# The volume per atom and minimum direct gap of crystals that contain barium from calculation

The table lists the calculated volume per atom and minimum direct gap of 11 crystals that contain barium, obtained with r2SCAN in VASP 6.6.1. The mean atomic mass is not computed but derived from the chemical formula.

```
crystal	structure	mean atomic mass (u)	volume per atom (Å³)	minimum direct gap (eV)
Ba5TeSe4	I4/m	113	38.17	2.344
Ba3GeSe4	P4/mmm	100	33.72	1.421
Ba3SnS4	Pm-3m	82	31.61	1.202
BaPCl	Cc	68	31.18	1.099
BaAgAs	P6_3/mmc	107	27.81	0.330
BaZnSO	Cmcm	63	19.53	2.979
BaTeF6	Fdd2	47	15.95	5.996
Ba3Sn2O7	I4/mmm	63	15.46	2.894
BaSrZrSnO6	F-43m	53	14.18	5.067
Ba3Si6N2O12	P-3	35	13.81	5.592
KBaHfNbO6	F-43m	54	13.64	2.881
```

Of all entries, BaTeF6 has the largest minimum direct gap and BaAgAs the smallest minimum direct gap, with 5.996 eV and 0.330 eV. As a tendency, a lower mean atomic mass is found together with a larger minimum direct gap.

Against this tendency, Ba5TeSe4 has a larger minimum direct gap than BaPCl (2.344 eV and 1.099 eV) and still a higher mean atomic mass (113 u and 68 u). Averaged over the 5 crystals that contain oxygen, the minimum direct gap is 3.883 eV. The remaining crystals average 2.065 eV.